Here we look at 7 films with (0001) faces. Their minimum direct gap and ionisation energy were calculated with r2SCAN, using VASP 6.6.1, and are collected in the table. The atomic positions and cell shapes come from an earlier relaxation with PBEsol.

```
crystal         crystal structure                    film  minimum direct gap (eV)  ionisation energy (eV)
Sc2O3(0001)                  R-3c                   9.4 Å                    4.712                     8.5
Al2O3(0001)                  R-3c                  10.9 Å                    5.632                     6.9
Y2O3(0001)                  P-3m1                   5.8 Å                    4.827                     6.7
Rh2O3(0001)                  R-3c                   4.6 Å                    0.409                     5.0
Bi2O3(0001)                  R-3c                   9.2 Å                    2.366                     4.1
CaMg2Sb2(0001)              P-3m1                  22.4 Å                    2.197                     4.0
Ba3GaN3(0001)                   –  8 Å, Ga at the surface                    1.016                     2.9
```

Of the crystals in the table, Sc2O3(0001) has the highest ionisation energy, 8.5 eV, and Ba3GaN3(0001) the lowest, 2.9 eV. On the whole, a higher ionisation energy goes with a larger minimum direct gap in this table. Check Rh2O3(0001) and CaMg2Sb2(0001) for yourself. Rh2O3(0001) has the higher ionisation energy (5.0 eV, against 4.0 eV for CaMg2Sb2(0001)), yet its minimum direct gap (0.409 eV) is smaller than that of CaMg2Sb2(0001) (2.197 eV).